## Crystals that contain lithium: effective electron mass, electronic permittivity and static permittivity

For 8 crystals that contain lithium, the table gives the effective electron mass, electronic permittivity and static permittivity that VASP 6.6.1 yields at the PBEsol level.

| crystal | structure | electron mass (mₑ) | electronic relative permittivity | static relative permittivity |
|---|---|---|---|---|
| NaLi5P2 | P3m1 | 0.3 | 6.920 | 12.14 |
| Li8Se3O | Pm-3m | 0.4 | 4.301 | 15.79 |
| NaLi3I4 | Pm-3m | 0.3 | 4.052 | 17.87 |
| Li2HSeCl | Imma | 0.5 | 3.020 | 5.31 |
| Na3LiI4 | P-43m | 0.3 | 2.798 | 4.48 |
| Li4SiO4 | Cmcm | 0.6 | 2.779 | 6.92 |
| NaLi2N3O6 | Imm2 | 3.8 | 2.590 | 10.87 |
| LiF | rock salt | 0.9 | 2.089 | 8.74 |

Where the effective electron mass is larger, the electronic permittivity is usually lower. Li8Se3O and Na3LiI4 run against this tendency: Li8Se3O has the larger effective electron mass of the two (0.4 mₑ against 0.3 mₑ), yet its electronic permittivity, 4.301, is higher than that of Na3LiI4, 2.798. The mean effective electron mass reaches 1.6 mₑ among the 3 crystals that contain oxygen and 0.5 mₑ among the rest.